# Outward shift of the neighbours and maximum shift of a host atom of point defects in crystals that contain phosphorus

The outward shift of the neighbours and maximum shift of a host atom shown below were not measured but calculated, with PBE in the unnamed code, for 9 point defects in crystals that contain phosphorus.

| crystal | crystal structure | defect | mean outward shift of neighbours (Å) | max. shift of a host atom (Å) |
|---|---|---|---|---|
| Ga2AsP | P-4m2 | Ga-on-P antisite, cell of 32 atoms | 0.1 | 0.088 |
| Nb4AsP3 | C2 | As-on-Nb antisite (site 2 of 3), cell of 32 atoms | 0.1 | 0.117 |
| Ta4As3P | C2 | Ta vacancy (site 2 of 3), cell of 31 atoms | -0.1 | 0.127 |
| SnP3 | R-3m | Sn-on-P antisite, cell of 32 atoms | 0.2 | 0.182 |
| In6Sb2As3P | P3m1 | As vacancy (site 1 of 3), cell of 35 atoms | 0.2 | 0.263 |
| Ga3As2P | I-4m2 | Ga vacancy (next to 2 As and 2 P), cell of 29 atoms | -0.2 | 0.304 |
| In4AsPO10 | P1 | O vacancy (site 6 of 10), cell of 31 atoms | -0.1 | 0.478 |
| AlGa3Sb2P2 | Cm | Sb vacancy (next to 2 Al and 2 Ga), cell of 31 atoms | -0.2 | 0.695 |
| AlIn2SbP2 | I4mm | Sb-on-P antisite (next to 5 In), cell of 30 atoms | 0.4 | 1.765 |

It is worth checking whether the outward shift of the neighbours and the maximum shift of a host atom are related, but in this table there is no clear connection between them. It can also help to split the table into groups. The 3 crystals that contain antimony have a mean maximum shift of a host atom of 0.908 Å, while the rest have a mean of 0.216 Å. Of all the crystals listed, the Sb-on-P antisite in AlIn2SbP2 has the largest maximum shift of a host atom (1.765 Å) and the Ga-on-P antisite in Ga2AsP the smallest (0.088 Å).